# Worked example: lattice parameter c, shear modulus and lattice parameter b of crystals of space group Cmmm that contain nitrogen

The table below lists the lattice parameter c, shear modulus and lattice parameter b of 9 crystals of space group Cmmm that contain nitrogen. All values were calculated with PBEsol in Quantum ESPRESSO.

| crystal | c (Å) | shear modulus (GPa) | b (Å) |
|---|---|---|---|
| Y3GaN4 | 3.322 | 90.9 | 9.77 |
| Y3InN4 | 3.412 | 104.8 | 9.69 |
| YSc2InN4 | 3.277 | 119.0 | 9.32 |
| Sc3InN4 | 3.199 | 137.1 | 9.07 |
| YAlIn2N4 | 3.259 | 102.8 | 9.03 |
| ScAlIn2N4 | 3.177 | 116.9 | 8.94 |
| Sc2AlInN4 | 3.111 | 144.8 | 8.89 |
| Sc3AlN4 | 3.096 | 160.7 | 8.79 |
| YAl3N4 | 3.059 | 148.2 | 8.52 |

The highest shear modulus in the table is found for Sc3AlN4 (160.7 GPa), and the lowest shear modulus for Y3GaN4 (90.9 GPa). A higher shear modulus mostly goes with a smaller lattice parameter c in this table, but not in every case. The trend does not hold everywhere. Compared with Y3GaN4, Y3InN4 has a higher shear modulus (104.8 GPa against 90.9 GPa), but its lattice parameter c is larger (3.412 Å against 3.322 Å). If only the 5 crystals that contain yttrium are considered, a mean shear modulus of 113.1 GPa is obtained, compared with 139.9 GPa for the remaining crystals.